**Volume per atom and density of crystals of three elements**

The following table contains calculated values of the volume per atom and density for 9 crystals of three elements. The calculations were carried out in SIESTA 5.4.2 with AM05.

```
crystal   structure  volume per atom (Å³)  density (g/cm³)
KZnAs        P6_3mc                29.229              3.4
InAgSn2        C2/m                24.170              7.9
LuPO4      I4_1/amd                11.456              6.5
Cd4Te3Se       Pmm2                32.663              5.8
SiGeO4        F-43m                19.367              2.4
Mg2Zn3O5       Imm2                11.990              4.5
CaCN2          R-3m                14.572              2.3
YHfRu2       P4/mmm                17.672             11.0
Rb3NaF4       Pm-3m                20.683              3.6
```

YHfRu2 is found to have the highest density in the table (11.0 g/cm³), while CaCN2 has the lowest (2.3 g/cm³). The volume per atom and the density do not appear to be related in any clear way here. Density equals mean atomic mass over volume per atom. If the mass is given in u and the volume in Å³, a factor of 1.6605 converts the result to g/cm³.